### Mean nearest-neighbour distance, effective hole mass and in-plane Young's modulus for single layers

This table holds calculated mean nearest-neighbour distance, effective hole mass and in-plane Young's modulus for 9 single layers. The method was r2SCAN, and the program was VASP.

| crystal | mean nearest-neighbour distance (Å) | hole mass (mₑ) | in-plane Young's modulus (N/m) |
|---|---|---|---|
| InSe | 2.656 | 3.946 | 53 |
| BiI3 | 3.098 | 1.712 | 12 |
| PbClF | 2.696 | 0.948 | 54 |
| Mg2Br3Cl | 2.589 | 0.798 | 25 |
| W2Se3S | 2.472 | 0.418 | 129 |
| ZrS2 | 2.570 | 0.284 | 79 |
| Zr2SeS3 | 2.586 | 0.253 | 75 |
| HfSeS | 2.583 | 0.229 | 79 |
| Al2TeS | 2.494 | 0.220 | 73 |

In most cases, where the effective hole mass is larger, the mean nearest-neighbour distance is larger. W2Se3S goes against this. Its effective hole mass is larger than that of HfSeS (0.418 mₑ against 0.229 mₑ). Yet its mean nearest-neighbour distance is smaller (2.472 Å against 2.583 Å).